Calculated transverse speed of sound and bulk modulus for crystals that contain potassium

Calculations with SevenNet-0+D3(BJ) in SevenNet 0.13.0 gave the transverse speed of sound and bulk modulus listed here. The table holds 21 crystals that contain potassium.

\begin{tabular}{lrr}
\hline
crystal & transverse speed of sound (km/s) & bulk modulus (GPa) \\
\hline
KTaO3 (cubic perovskite) & 4.1 & 191 \\
KLaZr2O6 (P4/mmm) & 3.9 & 164 \\
KTaO2 (P6\_3/mmc) & 2.6 & 148 \\
KLaSn2O6 (P4/mmm) & 3.5 & 142 \\
KTaO3 (Cmmm) & 3.1 & 131 \\
KNbO3 (R3m) & 2.6 & 123 \\
KScSn2O6 (Amm2) & 3.3 & 120 \\
RbK2Nb3O9 (P3m1) & 2.5 & 119 \\
Rb2KNb3O9 (P3m1) & 2.3 & 113 \\
KTaO3 (R-3) & 2.3 & 75 \\
RbKMnF4 (I4mm) & 2.3 & 39 \\
K3NaSe2O8 (P-3m1) & 2.4 & 34 \\
RbK3Ni2O4 (Amm2) & 2.1 & 30 \\
RbKNiO2 (Cmcm) & 2.0 & 29 \\
Rb3KNi2O4 (Amm2) & 1.8 & 28 \\
K2PdF6 (Fm-3m) & 1.7 & 26 \\
KNa4AgSb2 (R-3m) & 1.2 & 22 \\
KCl (rock salt) & 2.4 & 21 \\
KNa4LiSb2 (R-3m) & 1.8 & 20 \\
KBr (rock salt) & 1.9 & 16 \\
RbK3Na4Te4 (P-43m) & 1.0 & 15 \\
\hline
\end{tabular}

KTaO3 (cubic perovskite) has the highest transverse speed of sound, at 4.1 km/s. RbK3Na4Te4 has the lowest, at 1.0 km/s. Sort the crystals by transverse speed of sound. The bulk modulus then mostly rises along the list. So a higher transverse speed of sound tends to go with a higher bulk modulus. KCl and RbK3Ni2O4 are one exception. The transverse speed of sound of KCl is higher (2.4 km/s against 2.1 km/s). But its bulk modulus is lower (21 GPa against 30 GPa). Group the crystals. 4 of them contain sodium, with a mean transverse speed of sound of 1.6 km/s. The others give a mean of 2.6 km/s.